**Films that contain cadmium: calculated band gap, electron affinity and ionisation energy**

The table lists the band gap, electron affinity and ionisation energy of 11 films that contain cadmium. We calculate all values with HSE06 in VASP. The geometries stem from an earlier relaxation at the PBEsol level.

```
crystal,crystal structure,film,band gap (eV),electron affinity (eV),ionisation energy (eV)
CdTe(11-20),wurtzite,4.6 Å,3.06,3.0,6.028
CdCN2(110),I-42d,13.8 Å,3.42,3.3,6.676
MgCdSeS(11-20),R3m,4.2 Å,3.60,3.3,6.860
ZnCd2SeS2(100),Imm2,4.1 Å,3.21,3.3,6.490
MgCdTe2(11-20),R3m,6.9 Å,2.65,3.3,5.956
Cd3Te2Se(100),I-4m2,6.7 Å,2.19,3.6,5.773
Cd2AsCl(11-20),P3m1,6.6 Å,1.74,3.9,5.647
CdSnAs2(110),I-42d,4.3 Å,1.68,4.0,5.647
Cd3Se2S(10-10),–,"11 Å, S at the surface",2.24,4.2,6.414
Cd4Se3S(10-10),–,"15 Å, S at the surface",2.08,4.3,6.367
CdHgTeS(11-20),–,"9 Å, S at the surface",1.27,4.6,5.858
```

A higher ionisation energy mostly goes with a larger band gap in this set. Compared with CdTe(11-20), Cd3Se2S(10-10) has a higher ionisation energy (6.414 eV against 6.028 eV), yet a smaller band gap (2.24 eV against 3.06 eV), contrary to the trend. Another exception involves MgCdTe2(11-20) and Cd4Se3S(10-10). Here Cd4Se3S(10-10) shows the higher ionisation energy, 6.367 eV against 5.956 eV, and nevertheless a smaller band gap, 2.08 eV against 2.65 eV for MgCdTe2(11-20). The band gap ranges from 1.27 eV for CdHgTeS(11-20) to 3.60 eV for MgCdSeS(11-20).